**Formation energy and mean nearest-neighbour distance calculated for crystals that contain tungsten**

Calculated values of formation energy and mean nearest-neighbour distance are given below for 9 crystals that contain tungsten. All were obtained with PBEsol using GPAW 26.7.0.

| crystal | structure | formation energy (eV/atom) | mean nearest-neighbour distance (Å) |
|---|---|---|---|
| Hf3TaWC5 | Imm2 | −0.73 | 2.2424 |
| Nb3W2Si3 | P6_3/mcm | −0.49 | 2.5724 |
| WSnSeS3 | Ima2 | −0.44 | 2.4361 |
| HfTa2WMo2C6 | Pm | −0.35 | 2.1635 |
| WN | C2/m | −0.27 | 2.0662 |
| TiAl10W | P312 | −0.17 | 2.7584 |
| TaW3Mo2 | Amm2 | −0.07 | 2.7186 |
| TiAlW2 | Heusler | 0.21 | 2.7071 |
| TiW | R-3m | 0.27 | 2.8233 |

Among the crystals listed, TiW has the highest formation energy, at 0.27 eV/atom, and Hf3TaWC5 the lowest, at −0.73 eV/atom. Crystals with a larger mean nearest-neighbour distance tend to have a higher formation energy as well. This tendency is not followed by Nb3W2Si3 and WN. Although Nb3W2Si3 has the larger mean nearest-neighbour distance (2.5724 Å against 2.0662 Å), its formation energy is lower (−0.49 eV/atom against −0.27 eV/atom).